## Calculated band gap and mean nearest-neighbour distance of crystals that contain potassium

The band gap and mean nearest-neighbour distance given here for 19 crystals that contain potassium were obtained by calculation, with PBE as the method and SIESTA as the code.

| crystal | structure | band gap (eV) | mean nearest-neighbour distance (Å) |
|---|---|---|---|
| K2TaCl6 | Fm-3m | 0.0 | 2.65 |
| KRu2BiO6 | P4/mmm | 0.0 | 2.12 |
| KAg | P4/mmm | 0.0 | 3.52 |
| KYMo2O6 | P4/mmm | 0.0 | 2.13 |
| K4ZnBiAs | R3m | 0.5 | 3.06 |
| K3AuO | Pm-3m | 0.5 | 2.87 |
| K5NaAu2O2 | I4/mmm | 0.6 | 2.74 |
| K2Zr2Au2PN3 | Fmm2 | 0.7 | 2.23 |
| K4ZnAsP | R3m | 0.8 | 2.90 |
| K4HgP2 | R-3m | 1.1 | 2.92 |
| KSn2I5 | I4/mcm | 1.5 | 3.21 |
| K2NbSbO6 | Fm-3m | 1.5 | 2.18 |
| KScZr2O6 | P4/mmm | 1.6 | 2.20 |
| CsKTeCl6 | F-43m | 2.5 | 2.85 |
| RbKH2 | R-3m | 3.1 | 2.92 |
| KCdF3 | cubic perovskite | 3.1 | 2.42 |
| K4H3Br | Pm-3m | 3.3 | 3.09 |
| KLaHf2O6 | Pmm2 | 3.5 | 2.20 |
| K2MoO4 | spinel | 4.3 | 2.07 |

The band gap gives little indication of the mean nearest-neighbour distance here, since the two do not follow each other in any clear way. Of the crystals in the table, KAg has the largest mean nearest-neighbour distance, at 3.52 Å, and K2MoO4 the smallest mean nearest-neighbour distance, at 2.07 Å. As is common for PBE, the calculated band gaps are typically smaller than measured band gaps.